Data on films that contain arsenic: surface energy and electron affinity

The table lists the surface energy and electron affinity of 9 films that contain arsenic, calculated with PBEsol in GPAW.

| crystal | crystal structure | film | surface energy (J/m²) | electron affinity (eV) |
|---|---|---|---|---|
| CuAsS(100) | Pnma | 11.3 Å | 0.5 | 4.2 |
| NaZnAs(100) | P4/nmm | 10.3 Å | 0.6 | 3.5 |
| AlGaInAs3(010) | Imm2 | 4.1 Å | 0.6 | 3.9 |
| Ga5SbAs4(010) | Cm | 8.2 Å | 0.6 | 4.0 |
| AlGa2SbAs2(11-20) | P3m1 | 6.2 Å | 0.7 | 4.9 |
| In3AsP2(100) | I-4m2 | 6.3 Å | 0.7 | 4.7 |
| AlAs(10-10) | wurtzite | 6.9 Å | 0.7 | 3.9 |
| Al3In2As5(100) | Imm2 | 6.2 Å | 0.7 | 4.9 |
| LuZnCuAs2(11-20) | P3m1 | 8.1 Å | 0.9 | 3.6 |

Here the surface energy shows no consistent relation to the electron affinity. Averaged over the 3 crystals that contain indium, the electron affinity is 4.5 eV. For the rest it is 4.0 eV.